**The volume per atom, density and elastic constant C11 of crystals that contain germanium**

Using PBEsol calculations run in VASP, the volume per atom, density and elastic constant C11 were determined for 14 crystals that contain germanium. The results are shown below.

<table>
<tr><th>crystal</th><th>volume per atom (Å³)</th><th>density (g/cm³)</th><th>C11 (GPa)</th></tr>
<tr><td>CuAuGe2 (P-3m1)</td><td>16.99</td><td>9.91</td><td>133</td></tr>
<tr><td>NbCoGe (half-Heusler)</td><td>14.95</td><td>8.31</td><td>341</td></tr>
<tr><td>LiCo2Ge (Heusler)</td><td>10.55</td><td>7.77</td><td>277</td></tr>
<tr><td>Mn6ZnGeC2 (P4/mmm)</td><td>10.69</td><td>7.64</td><td>457</td></tr>
<tr><td>MgNi2Ge (Heusler)</td><td>12.41</td><td>7.17</td><td>173</td></tr>
<tr><td>GeSb (rock salt)</td><td>23.57</td><td>6.85</td><td>174</td></tr>
<tr><td>SrCu2Ge2 (I4/mmm)</td><td>18.01</td><td>6.64</td><td>164</td></tr>
<tr><td>GeC (wurtzite)</td><td>11.87</td><td>5.92</td><td>413</td></tr>
<tr><td>Ge2C (I4_1/amd)</td><td>15.12</td><td>5.76</td><td>150</td></tr>
<tr><td>Ge2SeS (P4/mmm)</td><td>20.32</td><td>5.24</td><td>134</td></tr>
<tr><td>SiGe7 (P-43m)</td><td>22.71</td><td>4.90</td><td>121</td></tr>
<tr><td>Mg4SiGeO8 (F-43m)</td><td>9.74</td><td>3.97</td><td>301</td></tr>
<tr><td>CaGeBH (P3m1)</td><td>13.04</td><td>3.97</td><td>217</td></tr>
<tr><td>GeSnS4 (I-4)</td><td>25.43</td><td>3.48</td><td>31</td></tr>
</table>

Among all entries, the highest elastic constant C11 is found for Mn6ZnGeC2 and the lowest elastic constant C11 for GeSnS4, with values of 457 GPa and 31 GPa respectively. On the whole, the elastic constant C11 runs against the volume per atom, with crystals of larger volume per atom mostly showing a lower elastic constant C11. The trend does not hold for every pair. For GeSb the volume per atom is 23.57 Å³, larger than the 16.99 Å³ of CuAuGe2, but the elastic constant C11 of GeSb is 174 GPa, which is higher than the 133 GPa found for CuAuGe2. Taking the 3 crystals that contain carbon as one group, their mean elastic constant C11 comes to 340 GPa, against 188 GPa for all other crystals in the table.